The change in volume per atom and substitution energy shown for these 11 fluorine-doped crystals are calculated values, obtained with r2SCAN in the unnamed plane-wave code.

```
crystal	crystal structure	defect	change in volume (%)	substitution energy (eV)
NbMo2CN2	P3m1	F-doped, cell of 24 atoms	1.48	0.4
LiInO	P4/mmm	F-doped, cell of 24 atoms	1.50	-2.1
La2BiO2	I4/mmm	F-doped, cell of 25 atoms	-1.05	-0.5
Y2BiO2	I4/mmm	F-doped, −0.75% biaxial strain in the (001) plane, cell of 25 atoms	-1.65	-0.1
TiMo7N8	P3m1	F-doped, cell of 32 atoms	1.64	-0.4
MgSiN2	Pna2_1	F-doped, cell of 32 atoms	1.36	1.1
Li2MnO3	C2/m	F-doped, cell of 36 atoms	1.61	-0.7
MgZn7O8	P3m1	F-doped, cell of 48 atoms	1.34	0.4
LuScAl2O6	P-3m1	F-doped, cell of 30 atoms	1.12	1.8
SrCu2O3	Cmmm	F-doped, cell of 36 atoms	0.59	-1.1
MgCu2O3	Pmmn	F-doped, cell of 48 atoms	0.54	-0.8
```

Set against each other, the substitution energies and changes in volume per atom of these crystals scatter without a clear pattern.